Below are PBE values of distance to the site's neighbours and change in volume per atom for 10 point defects in crystals that contain nitrogen, obtained with the unnamed plane-wave code.

| crystal | crystal structure | defect | mean distance to neighbours (Å) | change in volume (%) |
|---|---|---|---|---|
| HfN | rock salt | O-doped, cell of 32 atoms | 2.3772 | 0.3 |
| Ta3NbN4 | Cmm2 | 6.25% S | 2.3520 | 2.6 |
| In8AsN7 | Cm | 12.5% Zn | 2.3434 | 2.4 |
| TaW2Mo2N5 | P3m1 | O-doped, cell of 40 atoms | 2.3371 | 0.9 |
| Ti3CN2 | P-3m1 | 25% B | 2.2323 | 3.0 |
| ZrTiN2 | R-3m | 12.5% Hf | 2.2136 | 1.4 |
| TaWN2 | Pmm2 | 4.17% C | 2.2027 | 0.1 |
| GaInSbN | R3m | Cd-doped, cell of 28 atoms | 2.1693 | 0.4 |
| Ga5InN6 | P3m1 | O-doped, cell of 36 atoms | 2.0759 | 1.1 |
| Ga2In2AsPN2 | Pm | O-doped, cell of 24 atoms | 1.9895 | 1.3 |

No clear trend links the distance to the site's neighbours to the change in volume per atom for these crystals. Extremes of distance to the site's neighbours: O-doped HfN at 2.3772 Å and O-doped Ga2In2AsPN2 at 1.9895 Å. The distance to the site's neighbours barely separates In8AsN7 with 12.5% Zn (2.3434 Å) from O-doped TaW2Mo2N5 (2.3371 Å), whereas the change in volume per atom does: 2.4 % against 0.9 %.